This table covers 8 films that contain sulfur. Their surface energy and mean nearest-neighbour distance were calculated with SevenNet-0 using SevenNet.

```
crystal          crystal structure   film  surface energy (J/m²)  mean nearest-neighbour distance (Å)
ReTeS(001)                   F-43m  5.1 Å                  0.261                                 2.48
Cd5TeSe2S2(100)              I-4m2  6.5 Å                  0.277                                 2.59
Cd5Te4S(11-20)                 R3m  4.5 Å                  0.118                                 2.69
Zn4HgS5(11-20)                 R3m  7.7 Å                  0.342                                 2.33
In2TeS(110)                 Pmn2_1  7.8 Å                  0.128                                 2.73
AgGaS2(110)                  I-42d  8.0 Å                  0.340                                 2.33
ScAgS2(11-20)                  R3m  7.4 Å                  0.477                                 2.47
Cu4SO(110)                   P-43m  6.4 Å                  0.549                                 1.94
```

In most cases, a crystal whose mean nearest-neighbour distance is larger has a lower surface energy. ScAgS2(11-20) runs against this tendency: its mean nearest-neighbour distance of 2.47 Å is larger than that of AgGaS2(110) (2.33 Å), yet its surface energy, 0.477 J/m², is higher than the 0.340 J/m² of AgGaS2(110). ReTeS(001) and ScAgS2(11-20) have nearly the same mean nearest-neighbour distance, 2.48 Å and 2.47 Å, but clearly different surface energies, 0.261 J/m² and 0.477 J/m². Cu4SO(110) shows the highest surface energy in the table (0.549 J/m²), while Cd5Te4S(11-20) shows the lowest (0.118 J/m²).